Using VASP 6.6.1, I obtained the elastic constant C12, minimum optical phonon frequency, maximum atomic spin moment and elastic constant C44 of 8 crystals with the half-Heusler structure at the PBEsol level. These calculated values are listed in the table.

```json
[
  {"crystal": "HfCoSi", "C12 (GPa)": 116.6, "min. optical phonon at Γ (cm⁻¹)": 195, "max. spin moment of an atom (μB)": 0.4, "C44 (GPa)": 38},
  {"crystal": "VNiSi", "C12 (GPa)": 141.3, "min. optical phonon at Γ (cm⁻¹)": 282, "max. spin moment of an atom (μB)": 0.7, "C44 (GPa)": 93},
  {"crystal": "NbCoSb", "C12 (GPa)": 115.2, "min. optical phonon at Γ (cm⁻¹)": 199, "max. spin moment of an atom (μB)": 0.9, "C44 (GPa)": 54},
  {"crystal": "NiMoSi", "C12 (GPa)": 167.7, "min. optical phonon at Γ (cm⁻¹)": 243, "max. spin moment of an atom (μB)": 0.9, "C44 (GPa)": 46},
  {"crystal": "FeNiSb", "C12 (GPa)": 114.8, "min. optical phonon at Γ (cm⁻¹)": 168, "max. spin moment of an atom (μB)": 2.9, "C44 (GPa)": 34},
  {"crystal": "MnNiSb", "C12 (GPa)": 94.5, "min. optical phonon at Γ (cm⁻¹)": 185, "max. spin moment of an atom (μB)": 3.6, "C44 (GPa)": 60},
  {"crystal": "MnPtAs", "C12 (GPa)": 134.5, "min. optical phonon at Γ (cm⁻¹)": 173, "max. spin moment of an atom (μB)": 3.7, "C44 (GPa)": 28},
  {"crystal": "TbNiSb", "C12 (GPa)": 47.0, "min. optical phonon at Γ (cm⁻¹)": 163, "max. spin moment of an atom (μB)": 5.8, "C44 (GPa)": 47}
]
```

Of the crystals in the table, VNiSi has the highest minimum optical phonon frequency, 282 cm⁻¹, and TbNiSb has the lowest, 163 cm⁻¹. The maximum atomic spin moment and the minimum optical phonon frequency broadly run against each other in this table. A larger maximum atomic spin moment usually comes with a lower minimum optical phonon frequency. The trend breaks down for NiMoSi relative to HfCoSi. Its maximum atomic spin moment is larger, at 0.9 μB against 0.4 μB, but its minimum optical phonon frequency is higher, at 243 cm⁻¹ against 195 cm⁻¹. The 3 crystals that contain silicon have a mean minimum optical phonon frequency of 240 cm⁻¹, compared with 178 cm⁻¹ for the remaining ones.